## Bulk modulus, mean nearest-neighbour distance and minimum optical phonon frequency in a set of crystals of space group P4/mmm

Listed below are 9 crystals of space group P4/mmm together with their bulk modulus, mean nearest-neighbour distance and minimum optical phonon frequency, each obtained from a MACE-MPA-0 calculation in MACE.

| crystal | bulk modulus (GPa) | mean nearest-neighbour distance (Å) | min. optical phonon at Γ (cm⁻¹) |
|---|---|---|---|
| K2TaBiO6 | 110.8 | 2.206 | -154 |
| CaNb2PbO6 | 171.5 | 2.187 | -110 |
| Cs2AuSbI6 | 15.5 | 3.239 | 16 |
| BaTa2PbO6 | 170.8 | 2.219 | 52 |
| La2GaCu | 48.2 | 3.193 | 59 |
| Al2Pd9Ge | 151.1 | 2.765 | 61 |
| La3TiAl2O9 | 199.1 | 2.068 | 62 |
| FeCo2Pt3 | 225.2 | 2.671 | 69 |
| LuTiN2 | 232.9 | 2.242 | 158 |

Taken as a whole, the table suggests that a higher minimum optical phonon frequency usually accompanies a higher bulk modulus. An exception is CaNb2PbO6 compared with La2GaCu: although the bulk modulus of CaNb2PbO6 is higher (171.5 GPa against 48.2 GPa), its minimum optical phonon frequency is lower (-110 cm⁻¹ against 59 cm⁻¹). Likewise, K2TaBiO6 has a higher bulk modulus than Cs2AuSbI6 (110.8 GPa and 15.5 GPa respectively), whereas its minimum optical phonon frequency, at -154 cm⁻¹, is lower than that of Cs2AuSbI6, at 16 cm⁻¹. In the phonon table, imaginary frequencies are listed as negative values. Any such entry indicates that the structure is unstable in this form.